Below are the mean nearest-neighbour distance and surface energy of 15 films with (0001) faces. All values were calculated with PET-OMat-S using UPET.

```json
[
  {"crystal": "Ru(0001)", "crystal structure": "hcp", "film": "8.6 Å", "mean nearest-neighbour distance (Å)": 2.59, "surface energy (J/m²)": 2.46},
  {"crystal": "Co(0001)", "crystal structure": "hcp", "film": "5.9 Å", "mean nearest-neighbour distance (Å)": 2.45, "surface energy (J/m²)": 2.13},
  {"crystal": "MoSi2(0001)", "crystal structure": "P6_222", "film": "6.6 Å", "mean nearest-neighbour distance (Å)": 2.54, "surface energy (J/m²)": 1.80},
  {"crystal": "Ti(0001)", "crystal structure": "hcp", "film": "13.8 Å", "mean nearest-neighbour distance (Å)": 2.82, "surface energy (J/m²)": 1.72},
  {"crystal": "SiO2(0001)", "crystal structure": "P3_121", "film": "10.9 Å", "mean nearest-neighbour distance (Å)": 1.60, "surface energy (J/m²)": 2.23},
  {"crystal": "TaCo3(0001)", "crystal structure": "R-3m", "film": "10.4 Å", "mean nearest-neighbour distance (Å)": 2.51, "surface energy (J/m²)": 2.38},
  {"crystal": "Fe3Re(0001)", "crystal structure": "P6_3/mmc", "film": "10.0 Å", "mean nearest-neighbour distance (Å)": 2.47, "surface energy (J/m²)": 2.71},
  {"crystal": "Sc3Cd(0001)", "crystal structure": "P6_3/mmc", "film": "13.0 Å", "mean nearest-neighbour distance (Å)": 3.12, "surface energy (J/m²)": 1.10},
  {"crystal": "Hf(0001)", "crystal structure": "hcp", "film": "7.5 Å", "mean nearest-neighbour distance (Å)": 3.09, "surface energy (J/m²)": 1.85},
  {"crystal": "TiNi3(0001)", "crystal structure": "P6_3/mmc", "film": "14.4 Å", "mean nearest-neighbour distance (Å)": 2.49, "surface energy (J/m²)": 2.07},
  {"crystal": "In2O3(0001)", "crystal structure": "R-3c", "film": "9.7 Å", "mean nearest-neighbour distance (Å)": 2.10, "surface energy (J/m²)": 1.05},
  {"crystal": "Al3Ni2(0001)", "crystal structure": "R-3m", "film": "9.9 Å", "mean nearest-neighbour distance (Å)": 2.50, "surface energy (J/m²)": 1.10},
  {"crystal": "AlGaO3(0001)", "crystal structure": "R-3", "film": "17.7 Å", "mean nearest-neighbour distance (Å)": 1.88, "surface energy (J/m²)": 0.92},
  {"crystal": "ScAu3(0001)", "crystal structure": "P6_3/mmc", "film": "9.6 Å", "mean nearest-neighbour distance (Å)": 2.87, "surface energy (J/m²)": 0.98},
  {"crystal": "Gd2O3(0001)", "crystal structure": "P-3m1", "film": "17.5 Å", "mean nearest-neighbour distance (Å)": 2.33, "surface energy (J/m²)": 0.70}
]
```

None of the other crystals reaches the mean nearest-neighbour distance of Sc3Cd(0001), which is 3.12 Å, and none goes below that of SiO2(0001), which is 1.60 Å. The mean nearest-neighbour distance and the surface energy don't seem to be connected in any clear way here. Compare Fe3Re(0001) and Al3Ni2(0001). Their mean nearest-neighbour distance values, 2.47 Å and 2.50 Å, are nearly equal, whereas their surface energy values, 2.71 J/m² and 1.10 J/m², are clearly apart.